# Calculated surface energy and band gap for films that contain hydrogen

Below are 18 films that contain hydrogen. For each one, the table gives surface energy and band gap. The values come from r2SCAN calculations in VASP.

| crystal | crystal structure | film | surface energy (J/m²) | band gap (eV) |
|---|---|---|---|---|
| ZrH(101) | P4_2/mmc | 5.4 Å | 1.65 | 0.000 |
| KHF2(100) | I4/mcm | 8.4 Å | 0.30 | 7.742 |
| BaH2(100) | Pnma | 9.9 Å | 0.43 | 3.214 |
| Li2HCl(11-20) | R-3m | 8.3 Å | 0.35 | 4.173 |
| InHO2(100) | Pmn2_1 | 8.3 Å | 1.44 | 2.011 |
| Li4PH(001) | I4_1/a | 9.0 Å | 0.73 | 1.831 |
| ScH2(110) | fluorite | 8.4 Å | 1.36 | 0.000 |
| LaHS(100) | P4/nmm | 16.3 Å | 1.03 | 0.875 |
| H4BrN(110) | P-43m | 14.0 Å | 0.21 | 4.396 |
| H4NF(10-10) | P6_3mc | 11.3 Å | 0.20 | 6.411 |
| SrGaSiH(11-20) | P3m1 | 4.2 Å | 0.86 | 0.810 |
| CdHClO(11-20) | P6_3mc | 7.3 Å | 0.47 | 3.577 |
| Li4HN(001) | I4_1/a | 7.4 Å | 0.89 | 1.185 |
| NaHS(001) | P2_1/m | 11.6 Å | 0.22 | 3.975 |
| ThPd2H2(11-20) | P6/mmm | 4.6 Å | 1.00 | 0.000 |
| SrCaOsH6(110) | F-43m | 7.8 Å | 0.83 | 2.094 |
| SrH2(001) | Pnma | 14.4 Å | 0.61 | 3.560 |
| NaH(001) | rock salt | 7.2 Å | 0.26 | 3.792 |

ZrH(101) has the highest surface energy, at 1.65 J/m². H4NF(10-10) has the lowest, at 0.20 J/m². Surface energy and band gap tend to move in opposite directions. Where the surface energy is higher, the band gap is usually smaller. Compare InHO2(100) with SrGaSiH(11-20). InHO2(100) has the higher surface energy: 1.44 J/m² against 0.86 J/m². Its band gap is larger, though: 2.011 eV against 0.810 eV.